In this experiment the Grüneisen parameter, volume per atom and transverse speed of sound of 14 crystals of space group P-43m were computed with PET-OMAD-S, and UPET 0.3.1 was used for all runs. The table collects the results.

```json
[
  {"crystal": "Cd4Te3Se", "Grüneisen parameter at 300 K": 0.366, "volume per atom (Å³)": 32.671, "transverse speed of sound (km/s)": 1.51},
  {"crystal": "Mg4AgAu3Sb4", "Grüneisen parameter at 300 K": 2.073, "volume per atom (Å³)": 22.464, "transverse speed of sound (km/s)": 1.60},
  {"crystal": "In4SbAs3", "Grüneisen parameter at 300 K": 0.740, "volume per atom (Å³)": 29.794, "transverse speed of sound (km/s)": 2.10},
  {"crystal": "Zn3BeSe4", "Grüneisen parameter at 300 K": 0.838, "volume per atom (Å³)": 20.895, "transverse speed of sound (km/s)": 2.55},
  {"crystal": "Ga4SbAs3", "Grüneisen parameter at 300 K": 0.740, "volume per atom (Å³)": 24.112, "transverse speed of sound (km/s)": 2.58},
  {"crystal": "Zn4SeS3", "Grüneisen parameter at 300 K": 0.769, "volume per atom (Å³)": 19.969, "transverse speed of sound (km/s)": 2.66},
  {"crystal": "Mg3ZnS4", "Grüneisen parameter at 300 K": 0.522, "volume per atom (Å³)": 21.696, "transverse speed of sound (km/s)": 2.78},
  {"crystal": "Al4SbAs3", "Grüneisen parameter at 300 K": 0.426, "volume per atom (Å³)": 24.384, "transverse speed of sound (km/s)": 2.97},
  {"crystal": "Li4Zn4As3P", "Grüneisen parameter at 300 K": 1.311, "volume per atom (Å³)": 16.487, "transverse speed of sound (km/s)": 3.10},
  {"crystal": "Al3InP4", "Grüneisen parameter at 300 K": 0.476, "volume per atom (Å³)": 21.570, "transverse speed of sound (km/s)": 3.49},
  {"crystal": "Si4Ge3C", "Grüneisen parameter at 300 K": 0.701, "volume per atom (Å³)": 17.906, "transverse speed of sound (km/s)": 3.53},
  {"crystal": "B4As3N", "Grüneisen parameter at 300 K": 0.958, "volume per atom (Å³)": 11.454, "transverse speed of sound (km/s)": 5.15},
  {"crystal": "AlB3P4", "Grüneisen parameter at 300 K": 0.680, "volume per atom (Å³)": 13.682, "transverse speed of sound (km/s)": 5.61},
  {"crystal": "GeC7", "Grüneisen parameter at 300 K": 1.013, "volume per atom (Å³)": 7.069, "transverse speed of sound (km/s)": 8.08}
]
```

Of all crystals in the table, Cd4Te3Se has the largest volume per atom, at 32.671 Å³, and GeC7 the smallest, at 7.069 Å³. Crystals with a higher transverse speed of sound tend to have a smaller volume per atom. The tendency does not hold for Al4SbAs3 compared with Zn3BeSe4. With 2.97 km/s its transverse speed of sound is higher than the 2.55 km/s of Zn3BeSe4, while its volume per atom of 24.384 Å³ is larger than 20.895 Å³. Splitting the table into the 4 crystals that contain antimony and the rest gives mean volume per atom values of 25.188 Å³ and 18.340 Å³.